The table covers 12 crystals of space group P-6m2. Each row gives the volume per atom and density as calculated with PET-MAD-S 1.6 in UPET 0.3.1.

```
crystal    volume per atom (Å³)  density (g/cm³)
TiRu6Mo                  14.005           11.119
ZrWB4                    10.067            8.750
V6BiSb                   15.908            8.303
Mg2In3Ag3                20.049            7.420
ScTaSbP                  20.093            7.823
Ba6MgSc                  49.070            3.778
IrRu5                    13.657           14.136
CdAg                     19.060            9.596
AlGaIn2S6                20.922            4.117
RhRu5                    13.544           12.429
Mg14AlSb                 22.246            2.281
Nb2MoN3                  10.614            8.443
```

There is a tendency for the volume per atom to be smaller where the density is higher. The trend breaks for TiRu6Mo and Nb2MoN3. Although TiRu6Mo has the higher density of the two (11.119 g/cm³ and 8.443 g/cm³), its volume per atom is larger, at 14.005 Å³ against 10.614 Å³. Density is mean atomic mass divided by volume per atom. For TiRu6Mo the volume per atom is larger than for Nb2MoN3, but the mean atomic mass is 93.8 u against 54.0 u, and that is enough to make TiRu6Mo the denser crystal. Averaged over the 3 entries that contain ruthenium, the density is 12.561 g/cm³. The remaining crystals average 6.723 g/cm³. Of all entries, IrRu5 has the highest density (14.136 g/cm³), while the density of Mg14AlSb is lowest (2.281 g/cm³).